**Minimum direct gaps across a set of crystals of space group P-1**

These 9 crystals of space group P-1 are listed with their minimum direct gaps, which we calculated with PBE in ABINIT. No calculation is needed for the mean atomic mass, since the formula fixes it.

| crystal | mean atomic mass (u) | minimum direct gap (eV) |
|---|---|---|
| Rb4SnO4 | 58 | 2.2 |
| ZrHfTi2O8 | 41 | 2.1 |
| V4AgBiO12 | 40 | 1.5 |
| K4SnO4 | 38 | 2.4 |
| AlPbH2O2F3 | 36 | 4.7 |
| Li2BiAsF12 | 33 | 2.8 |
| Na4SnO4 | 31 | 2.2 |
| Mg2Al2O5 | 20 | 3.4 |
| Mg2B2O5 | 17 | 5.2 |

Looking at minimum direct gap, the range runs from 1.5 eV for V4AgBiO12 up to 5.2 eV for Mg2B2O5. As the minimum direct gap goes up, the mean atomic mass mostly goes down. Rb4SnO4 breaks this: its minimum direct gap is larger than that of V4AgBiO12, 2.2 eV against 1.5 eV, yet its mean atomic mass is higher, 58 u against 40 u. Moving down the group, the minimum direct gap changes direction along the way: Na4SnO4 2.2 eV, K4SnO4 2.4 eV, Rb4SnO4 2.2 eV.